**Minimum direct gaps for a set of crystals that contain lead**

Listed below are 11 crystals that contain lead with their minimum direct gaps. The values were calculated in VASP 6.6.1 at the mBJ level. All crystals were taken in structures that had already been relaxed with PBE. The mean atomic mass was obtained from the formula of each crystal, not from the calculations.

| crystal | structure | mean atomic mass (u) | minimum direct gap (eV) |
|---|---|---|---|
| SiGePb2O8 | C2/m | 54 | 0.530 |
| Pb2SeS | R-3m | 131 | 1.115 |
| Pb2TeSe | R-3m | 155 | 1.127 |
| TaPb2BiO6 | Fm-3m | 90 | 1.973 |
| Ba2Sn3PbO9 | P4/mmm | 65 | 2.943 |
| HfTiPb2O6 | I4/m | 74 | 3.107 |
| SrSn2PbO6 | Amm2 | 63 | 3.149 |
| HfSnPb2O6 | P4/mmm | 81 | 3.405 |
| ZrHfPb2O6 | P4/mmm | 78 | 3.483 |
| SrTi2PbO6 | Pmm2 | 49 | 3.534 |
| HfPbO3 | P4mm | 87 | 3.731 |

No crystal in the table had a minimum direct gap above that of HfPbO3, which was 3.731 eV, or below that of SiGePb2O8, which was 0.530 eV. Sorting the crystals by minimum direct gap did not bring the mean atomic masses into any clear order.